The table below lists the density of states at the Fermi level, volume per atom and formation energy of 6 crystals of space group P4/nmm, all of which I calculated with LDA in VASP 6.6.1.

```
crystal	DOS at the Fermi level (states/eV per atom)	volume per atom (Å³)	formation energy (eV/atom)
IrW	0.637	14.8	-0.103
PtW	0.525	15.1	-0.218
AuPdSb	0.477	20.1	-0.092
LiAuSb	0.463	21.1	-0.202
GaAuSb	0.514	22.7	0.070
CdAuSb	0.313	24.0	0.054
```

Where one crystal has a larger volume per atom than another, its formation energy is usually higher too. The tendency does not hold for PtW and IrW: with 15.1 Å³ the volume per atom of PtW is larger than the 14.8 Å³ of IrW, while the formation energy of PtW, -0.218 eV/atom, is lower than that of IrW, -0.103 eV/atom. The highest formation energy in the table belongs to GaAuSb (0.070 eV/atom), the lowest to PtW (-0.218 eV/atom).